This entry covers 11 crystals of space group Pmmm. Their lattice parameter c and Poisson's ratio were calculated with LDA, using VASP 6.6.1.

```
crystal      c (Å)  Poisson's ratio
NbCoRuMo    3.9344           0.3605
HfVSi2      4.2489           0.3333
VWSi2       4.3364           0.3087
TiMoSi2     4.3726           0.2992
TiNbSi2     4.4319           0.3229
TiTaSi2     4.4382           0.3066
FeNi2Pt     5.1743           0.3346
BaSrTiSnO6  5.6438           0.2526
ScAl2InN4   6.0895           0.2271
Sc2AlInN4   6.2333           0.2209
YSc2AlN4    6.2484           0.2241
```

NbCoRuMo has the highest Poisson's ratio in the table, at 0.3605. Sc2AlInN4 has the lowest, at 0.2209. Crystals with a higher Poisson's ratio mostly have a smaller lattice parameter c. The tendency has exceptions. Compare FeNi2Pt with VWSi2. The Poisson's ratio of FeNi2Pt is higher, at 0.3346 versus 0.3087. Its lattice parameter c, at 5.1743 Å versus 4.3364 Å, is larger all the same. The 3 crystals that contain aluminium have a mean Poisson's ratio of 0.2240. The others have a mean of 0.3148.